Calculations with HSE06@PBE in GPAW 26.7.0 gave the band gaps of 18 crystals that contain nitrogen, which are listed in the table. Before these calculations, all structures were relaxed with r2SCAN. The column of mean atomic mass was derived from the chemical formula alone and was not calculated.

| crystal | mean atomic mass (u) | band gap (eV) |
|---|---|---|
| AlGa4BN6 (P3m1) | 33.39 | 3.793 |
| SiGeN2O (P2_1) | 28.95 | 5.451 |
| TaN (I4_1md) | 97.48 | 0.997 |
| GeSn2N4 (P2_1/m) | 52.30 | 1.811 |
| Sn3N4 (P6_3/m) | 58.88 | 1.299 |
| Zr3Si6Ge3N16 (P1) | 31.58 | 4.199 |
| MgGeN2 (Pna2_1) | 31.24 | 4.127 |
| LiMg4B3N6 (Im-3m) | 15.76 | 2.448 |
| BaSrH3Se6N (P-62c) | 59.65 | 0.664 |
| Ca2AuN (Heusler) | 72.78 | 0.942 |
| Hf5SiN8 (F-43m) | 73.76 | 2.219 |
| AlGa5N6 (R3) | 38.30 | 3.563 |
| Ba2NF (R-3m) | 76.92 | 1.998 |
| YInN2 (P2_1/m) | 57.94 | 1.461 |
| Al5GaN6 (Amm2) | 24.06 | 4.157 |
| NbN (I4_1md) | 53.46 | 0.855 |
| Ta3N5 (Imm2) | 76.61 | 2.551 |
| Si11GeN16 (P1) | 21.63 | 5.938 |

Where the band gap was larger, the mean atomic mass was mostly lower. An example that did not follow was Ba2NF against NbN. The band gap was 1.998 eV for Ba2NF and 0.855 eV for NbN, yet the mean atomic mass of Ba2NF (76.92 u) was higher than that of NbN (53.46 u).

Likewise, Zr3Si6Ge3N16 had a larger band gap than LiMg4B3N6, 4.199 eV compared with 2.448 eV. Its mean atomic mass, at 31.58 u, was nevertheless higher than the 15.76 u recorded for LiMg4B3N6. The 4 crystals that contain silicon had a mean band gap of 4.452 eV, the others one of 2.190 eV.